All values in the table are calculated. They cover the volume per atom, density and minimum direct gap of 11 crystals of three elements and come from PBE runs in CP2K 2026.2.

| crystal | structure | volume per atom (Å³) | density (g/cm³) | minimum direct gap (eV) |
|---|---|---|---|---|
| Ta3SbO10 | Amm2 | 17.4 | 5.6 | 2.85 |
| Hf3TiO8 | Pmm2 | 11.0 | 9.0 | 2.80 |
| ZnGa2S4 | P-42m | 21.4 | 3.7 | 1.87 |
| Zn7Te5Se2 | R3m | 28.1 | 5.3 | 0.48 |
| Sc3InN4 | P4/mmm | 12.0 | 5.3 | 0.35 |
| HfSnO4 | I4_1/amd | 13.2 | 7.6 | 2.42 |
| Ca2PbBr6 | P-3m1 | 32.4 | 4.4 | 3.38 |
| CsCu2Br3 | Cmcm | 33.1 | 4.2 | 1.48 |
| RbYTe2 | P6_3/mmc | 38.1 | 4.7 | 2.16 |
| ZrHfS4 | Pc | 20.1 | 5.5 | 1.33 |
| WMoO6 | P4cc | 14.0 | 5.6 | 0.75 |

Crystals with a higher density tend to have a smaller volume per atom. Compare Ta3SbO10 and Sc3InN4: 5.6 g/cm³ against 5.3 g/cm³ for the density, but 17.4 Å³ against 12.0 Å³ for the volume per atom, so the volume per atom of Ta3SbO10 is larger despite its higher density. Ta3SbO10 is denser than Sc3InN4 despite its larger volume per atom, because its atoms are heavier on average (59 u against 38 u). A second case of this kind involves RbYTe2 and ZnGa2S4: with a density of 4.7 g/cm³ against 3.7 g/cm³, RbYTe2 has the higher density of the two, but a volume per atom of 38.1 Å³, which is larger than the 21.4 Å³ found for ZnGa2S4. Although RbYTe2 has the larger volume per atom, it is the denser of the two. The reason is its heavier atoms: the mean atomic mass is 107 u against 48 u for ZnGa2S4. The 3 crystals that contain hafnium have a mean density of 7.4 g/cm³, against 4.8 g/cm³ for the rest.